Density of states near the Fermi level, volume per atom and Fermi velocity of crystals that contain nickel

For 12 crystals that contain nickel, we calculated the density of states near the Fermi level, volume per atom and Fermi velocity with PBE, using VASP 6.6.1, and collect the results here.

```
crystal,DOS within 0.2 eV of the Fermi level (states/eV per atom),volume per atom (Å³),mean Fermi velocity (×10⁵ m/s)
Nb2CoNi (Pmmm),1.07,14.171,3.6
Ni2AgSn (F-43m),0.63,15.124,5.6
Ni2CuSn (F-43m),0.58,13.531,6.0
MnFe2Ni (P4mm),1.26,10.818,2.7
Ni2Rh (CdI2 type),1.52,12.241,2.8
NiGe (zinc blende),0.55,18.926,7.6
FeCoNi2 (Cmmm),0.80,11.101,3.2
LiMnFeNi (Pmmm),0.77,12.171,2.9
AlNiAu (I-4m2),0.57,17.115,6.4
Ni2PtSn (Heusler),0.62,14.294,5.5
ZnInNiSn (P3m1),0.46,19.700,7.8
Al2Ni (I4/mmm),0.27,13.515,7.8
```

On the whole, entries whose density of states near the Fermi level is higher show a lower Fermi velocity. Nb2CoNi runs against this trend: its density of states near the Fermi level is higher than that of LiMnFeNi (1.07 states/eV per atom against 0.77 states/eV per atom), yet its Fermi velocity, at 3.6 ×10⁵ m/s, is higher than the 2.9 ×10⁵ m/s of LiMnFeNi. Of all entries, Ni2Rh has the highest density of states near the Fermi level, at 1.52 states/eV per atom, and Al2Ni the lowest, at 0.27 states/eV per atom.

Because PBE usually gives slightly larger volumes than measured, the densities here are likely slightly too low.